### Band gap and electron affinity calculated for films with (11-20) faces that contain phosphorus

A table of 7 films with (11-20) faces that contain phosphorus is given below, with the band gap and electron affinity of each. These quantities were computed with rSCAN, and VASP was used for the calculations. For the relaxation of the crystal structures, which was done before these calculations, PBEsol had been used.

```
crystal	crystal structure	film	band gap (eV)	electron affinity (eV)
Ga3In2P5(11-20)	R3m	5.9 Å	0.713	4.880
Al2AsP(11-20)	R3m	9.9 Å	1.137	4.675
Al2SbP(11-20)	R3m	8.2 Å	1.107	4.305
AlGaSbP(11-20)	R3m	8.2 Å	1.102	4.187
AlInP2(11-20)	R3m	8.0 Å	1.716	4.125
Al2PN(11-20)	P3m1	3.5 Å	2.951	3.077
NaLi5P2(11-20)	P3m1	10.8 Å	1.502	2.102
```

Of all crystals in the table, Al2PN(11-20) has the largest band gap, 2.951 eV, while Ga3In2P5(11-20) has the smallest band gap, 0.713 eV. A larger band gap mostly goes with a smaller electron affinity in this table, but not in every case. Not all crystals follow the trend, as Al2AsP(11-20) and AlGaSbP(11-20) show. The band gap is larger for Al2AsP(11-20) (1.137 eV versus 1.102 eV), but the electron affinity of Al2AsP(11-20), 4.675 eV, is larger than that of AlGaSbP(11-20), 4.187 eV.